For 7 crystals of space group Fm-3m that contain rubidium I computed the Young's modulus, bulk modulus and lattice parameter a with MACE-MPA-0. The calculations were carried out in MACE, and the table summarizes the results.

| crystal | Young's modulus (GPa) | bulk modulus (GPa) | a (Å) |
|---|---|---|---|
| CsRb3 | 4 | 6 | 11.35 |
| Rb2TeBr6 | 11 | 9 | 11.14 |
| Rb2SnBr6 | 13 | 9 | 11.05 |
| Rb2SeBr6 | 13 | 11 | 10.89 |
| Rb2PtBr6 | 16 | 12 | 10.88 |
| Rb2PtH6 | 20 | 24 | 8.49 |
| Rb2TaNbO6 | 277 | 169 | 8.17 |

On the whole, the Young's modulus falls as the lattice parameter a rises: where the lattice parameter a is larger, the Young's modulus is mostly lower. The 4 crystals that contain bromine have a mean Young's modulus of 13 GPa, compared with 100 GPa for the remaining ones. At 277 GPa, the Young's modulus of Rb2TaNbO6 is the highest in the table. The lowest Young's modulus, 4 GPa, belongs to CsRb3.